# Calculated values: mean nearest-neighbour distance and density of crystals of four elements

This table covers 18 crystals of four elements. Their mean nearest-neighbour distance and density were obtained from calculations with PET-MAD-S 1.6+D3(BJ) in UPET 0.3.1. The mean atomic mass is not a calculated result but follows directly from the chemical formula.

<table>
<tr><th>crystal</th><th>mean nearest-neighbour distance (Å)</th><th>mean atomic mass (u)</th><th>density (g/cm³)</th></tr>
<tr><td>WMoSe3S (P2_1/m)</td><td>2.4607</td><td>91.46</td><td>7.557</td></tr>
<tr><td>Hg5PbSe3S3 (Cm)</td><td>2.5949</td><td>128.60</td><td>7.514</td></tr>
<tr><td>AlGa2InO6 (R3)</td><td>1.9273</td><td>37.72</td><td>6.262</td></tr>
<tr><td>AlGaAu2S4 (I-4)</td><td>2.3218</td><td>77.36</td><td>6.222</td></tr>
<tr><td>Cd3Hg2Se2S3 (R3m)</td><td>2.5613</td><td>99.25</td><td>6.195</td></tr>
<tr><td>Y2Sc3In2N7 (Imm2)</td><td>2.2817</td><td>45.74</td><td>6.057</td></tr>
<tr><td>Ba2CaMoO6 (Fm-3m)</td><td>2.1589</td><td>50.67</td><td>5.772</td></tr>
<tr><td>Sb2TeSeS (P2/m)</td><td>2.7987</td><td>96.43</td><td>5.747</td></tr>
<tr><td>AlGa3TlAs5 (R3m)</td><td>2.4662</td><td>81.51</td><td>5.655</td></tr>
<tr><td>Y2TaNbO8 (C222)</td><td>2.0073</td><td>48.30</td><td>5.491</td></tr>
<tr><td>Zn4CdSe4S (Imm2)</td><td>2.4141</td><td>72.19</td><td>5.261</td></tr>
<tr><td>MgZn2CdTe4 (Pm)</td><td>2.6686</td><td>97.23</td><td>5.258</td></tr>
<tr><td>Al2CuAgSe4 (I-4)</td><td>2.4207</td><td>67.66</td><td>4.958</td></tr>
<tr><td>Al2In2BAs5 (Cm)</td><td>2.3390</td><td>66.90</td><td>4.955</td></tr>
<tr><td>MgAg2GeS4 (Ama2)</td><td>2.3185</td><td>55.11</td><td>4.157</td></tr>
<tr><td>SiGeN2O (Cc)</td><td>1.6896</td><td>28.95</td><td>3.804</td></tr>
<tr><td>Rb4B4Se5S7 (P1)</td><td>2.2465</td><td>50.22</td><td>3.488</td></tr>
<tr><td>K2NaAsCl6 (Fm-3m)</td><td>2.7189</td><td>38.88</td><td>2.412</td></tr>
</table>

On the whole, the mean nearest-neighbour distance increases with the mean atomic mass, though the trend admits exceptions. AlGaAu2S4 has a higher mean atomic mass than K2NaAsCl6 (77.36 u against 38.88 u), yet its mean nearest-neighbour distance is smaller, at 2.3218 Å against 2.7189 Å.